The table lists the change in volume per atom, maximum gap near the Fermi level and distance to the site's neighbours of 12 point defects in crystals that contain selenium, calculated with PBE+D3(BJ) in GPAW 26.7.0.

```
crystal    crystal structure                                                               defect  change in volume (%)  max. gap near the Fermi level (eV)  mean distance to neighbours (Å)
Ga2SeS                  P3m1                                                             12.5% Zn                  −1.0                               0.692                             2.40
WMo3Se5S3               P3m1                                                             6.67% As                  −0.8                               0.608                             2.53
WMoSe4                 P-6m2                  6.25% Cl, +0.75% biaxial strain in the (0001) plane                  −0.4                               0.627                             2.51
Ga4TeSe3                P3m1                                           Al-doped, cell of 32 atoms                   0.1                               0.470                             2.57
ZrHfSe2S2                 Pm                                           Br-doped, cell of 24 atoms                   0.1                               0.604                             2.80
GaInTeSe                 R3m                      25% I, −1.5% biaxial strain in the (0001) plane                   0.2                               0.512                             2.85
Ga3InSe4                P3m1                                           Sn-doped, cell of 48 atoms                   0.3                               0.413                             2.70
Mo2Se3S                 P3m1                                           Nb-doped, cell of 24 atoms                   0.4                               0.486                             2.55
MoTeSe                 P-6m2                                           Br-doped, cell of 24 atoms                   0.7                               0.361                             2.64
Ga2TeSe                P-6m2                                                              12.5% I                   0.8                               0.345                             2.80
MoSeS                   P3m1                                            I-doped, cell of 36 atoms                   1.0                               0.421                             2.77
WMoSe2S2                P3m1  I-doped, +1.5% biaxial strain in the (0001) plane, cell of 24 atoms                   1.8                               0.529                             2.77
```

In most cases, the larger the maximum gap near the Fermi level, the smaller the change in volume per atom. The trend does not hold for I-doped WMoSe2S2 and Sn-doped Ga3InSe4, among others: I-doped WMoSe2S2 has the larger maximum gap near the Fermi level of the two (0.529 eV against 0.413 eV) but a larger change in volume per atom (1.8 % against 0.3 %). The change in volume per atom is largest for I-doped WMoSe2S2, at 1.8 %, and smallest for Ga2SeS with 12.5% Zn, at −1.0 %.